A table of lattice thermal conductivity at 300 K and volume per atom for crystals of three elements

The table below lists the lattice thermal conductivity at 300 K and volume per atom of 7 crystals of three elements, all calculated with PET-OMAD-S in UPET 0.3.1.

```
crystal,structure,lattice thermal conductivity at 300 K (W/(m K)),volume per atom (Å³)
MgZnO2,P3m1,38,11.869
GeSn3O8,Cmmm,25,11.458
CaAs2O6,P-31m,13,11.747
Cd2HgTe3,Imm2,2,34.383
LaTaO4,C2/c,2,13.914
YPtSb,half-Heusler,6,23.235
ScAlN2,Pmmn,14,9.786
```

Broadly speaking, the crystals with a higher lattice thermal conductivity at 300 K are those with a smaller volume per atom, though the link is a tendency rather than a rule. A case that runs against it is MgZnO2, whose lattice thermal conductivity at 300 K of 38 W/(m K) exceeds the 14 W/(m K) of ScAlN2, while its volume per atom of 11.869 Å³ is larger than the value for ScAlN2, 9.786 Å³. Among the crystals, 4 contain oxygen. Their mean lattice thermal conductivity at 300 K is 20 W/(m K), against 7 W/(m K) for the others.